**Calculated values: change in volume per atom and distance to the site's neighbours of point defects in crystals that contain silicon**

Calculations with SevenNet-0, performed in SevenNet 0.13.0, provide the change in volume per atom and distance to the site's neighbours of the 7 point defects in crystals that contain silicon shown below.

```
crystal	crystal structure	defect	change in volume (%)	mean distance to neighbours (Å)
SiGe	Iba2	6.25% As	0.5	2.5381
SiSn	R3m	20% Sb	0.8	2.6358
YRu2Si2	I4/mmm	Al-doped, cell of 25 atoms	0.9	2.4928
SiC	I-4m2	B-doped, +1% biaxial strain in the (001) plane, cell of 32 atoms	1.1	2.0166
VSiC2	P3m1	5.56% P	3.0	2.2883
ZrHfTi2Si4	Pm	12.5% In	3.6	2.7959
HfSiC2	P3m1	8.33% P	3.7	2.4000
```

The largest change in volume per atom belongs to HfSiC2 with 8.33% P (3.7 %), the smallest to SiGe with 6.25% As (0.5 %). Within this set, the change in volume per atom does not follow the distance to the site's neighbours in any recognizable way.